Crystals of three elements and their calculated band gap, effective electron mass and effective hole mass

The band gap, effective electron mass and effective hole mass of the 11 crystals of three elements in the following table are calculated values, obtained with WC as implemented in Elk 10.4.9. The calculations start from structures that had already been relaxed with PBEsol. The mean atomic mass listed in the table is not a result of the calculations but follows directly from the chemical formula. The band gaps obtained with WC are, as a rule, smaller than those found by measurement.

| crystal | band gap (eV) | electron mass (mₑ) | mean atomic mass (u) | hole mass (mₑ) |
|---|---|---|---|---|
| Mg3AsP (P3m1) | 1.0 | 0.326 | 36 | 0.23 |
| Al2AsP (R3m) | 1.3 | 0.314 | 40 | 0.28 |
| YGaN2 (R-3m) | 1.5 | 0.406 | 47 | 0.68 |
| CaPbF4 (R-3m) | 4.5 | 0.583 | 54 | 4.64 |
| CaMg2Sb2 (P-3m1) | 0.7 | 0.296 | 66 | 0.21 |
| LaLuO3 (P3m1) | 4.0 | 1.111 | 72 | 1.14 |
| NaTlCl2 (P4/mmm) | 2.7 | 0.528 | 75 | 0.95 |
| TiPdGe (half-Heusler) | 0.7 | 1.131 | 76 | 0.83 |
| Cs2BrCl (Heusler) | 4.8 | 0.315 | 95 | 1.15 |
| CaMg2Bi2 (P-3m1) | 0.5 | 0.041 | 101 | 0.10 |
| TiPtGe (half-Heusler) | 0.9 | 0.539 | 105 | 0.64 |

In general, a larger effective hole mass goes along with a larger effective electron mass in this set. The tendency does not hold for every pair. Cs2BrCl has the larger effective hole mass (1.15 mₑ against 0.64 mₑ for TiPtGe), yet its effective electron mass of 0.315 mₑ is smaller than that of TiPtGe, at 0.539 mₑ. CaPbF4 and TiPdGe likewise depart from the tendency, since CaPbF4 has the larger effective hole mass (4.64 mₑ versus 0.83 mₑ) while its effective electron mass of 0.583 mₑ is smaller than the 1.131 mₑ found for TiPdGe. The effective electron mass ranges from 0.041 mₑ for CaMg2Bi2 up to 1.131 mₑ for TiPdGe. Taken separately, the 3 crystals that contain magnesium average 0.221 mₑ in effective electron mass, and the rest average 0.616 mₑ.